**Calculated minimum direct gap and mean nearest-neighbour distance of films with (10-10) faces**

This table covers 12 films with (10-10) faces. Its columns give the minimum direct gap and mean nearest-neighbour distance, computed with PBE using GPAW.

| crystal | crystal structure | film | minimum direct gap (eV) | mean nearest-neighbour distance (Å) |
|---|---|---|---|---|
| AlN(10-10) | P6_3/mmc | 8.6 Å | 1.8 | 1.8962 |
| Sc2AlN3(10-10) | P-3m1 | 5.4 Å | 1.8 | 1.9464 |
| K2TiF6(10-10) | P-3m1 | 20.2 Å | 4.8 | 2.1035 |
| Rb2SnF6(10-10) | P-3m1 | 5.4 Å | 5.3 | 2.2110 |
| CuCl(10-10) | wurtzite | 6.6 Å | 1.2 | 2.2708 |
| ScInS3(10-10) | P6_3/mmc | 14.4 Å | 0.9 | 2.5265 |
| CuI(10-10) | wurtzite | 7.4 Å | 1.5 | 2.5589 |
| CdSe(10-10) | – | 8 Å, Se at the surface | 1.3 | 2.6023 |
| Cd2TeSe(10-10) | – | 8 Å, Te at the surface | 1.0 | 2.6905 |
| Ge2TeS(10-10) | – | 7 Å, S at the surface | 0.2 | 2.6996 |
| HgTe(10-10) | P3_221 | 15.1 Å | 0.9 | 2.7427 |
| CdTe(10-10) | wurtzite | 16.2 Å | 1.1 | 2.8168 |

In the table, Rb2SnF6(10-10) has the largest minimum direct gap. That value is 5.3 eV. At the other end sits Ge2TeS(10-10), with 0.2 eV. Now compare the mean nearest-neighbour distance with the minimum direct gap. Crystals whose mean nearest-neighbour distance is larger mostly have a smaller minimum direct gap. This is a tendency, not a strict rule. Not every pair follows this. For Rb2SnF6(10-10), the mean nearest-neighbour distance is 2.2110 Å, above the 1.8962 Å of AlN(10-10). But the minimum direct gap of Rb2SnF6(10-10) is 5.3 eV, which is larger than the 1.8 eV of AlN(10-10). Now split the table. 4 crystals contain tellurium. Their mean minimum direct gap is 0.8 eV. The others average 2.3 eV.